## Point defects in crystals that contain palladium: distance to the site's neighbours and change in volume per atom

Each row is one of 7 point defects in crystals that contain palladium. The columns give the distance to the site's neighbours and change in volume per atom. These are calculated values, obtained with PBE in GPAW 26.7.0.

| crystal | crystal structure | defect | mean distance to neighbours (Å) | change in volume (%) |
|---|---|---|---|---|
| PdPtS2 | Pmmm | 16.7% P | 2.312 | −0.01 |
| PdPtSi | half-Heusler | Ag-doped, cell of 24 atoms | 2.551 | 0.99 |
| PdAs2 | Pa-3 | Sb-doped, cell of 24 atoms | 2.619 | 1.64 |
| HfAlPd | half-Heusler | 25% Ag | 2.727 | 1.06 |
| Fe2Pd3Pt3 | P4mm | 25% Cu | 2.762 | −0.36 |
| AuPd | R-3m | 25% Ag, +0.8% biaxial strain in the (0001) plane | 2.854 | −0.49 |
| PdPb2 | I4/mcm | Sn-doped, cell of 24 atoms | 3.430 | −0.61 |

The change in volume per atom is largest for Sb-doped PdAs2 and smallest for Sn-doped PdPb2. The values are 1.64 % and −0.61 %. Crystals with a larger change in volume per atom mostly have a smaller distance to the site's neighbours. There are exceptions. Compare Sb-doped PdAs2 and PdPtS2 with 16.7% P. Sb-doped PdAs2 has the larger change in volume per atom, 1.64 % against −0.01 %. But its distance to the site's neighbours is larger, 2.619 Å against 2.312 Å.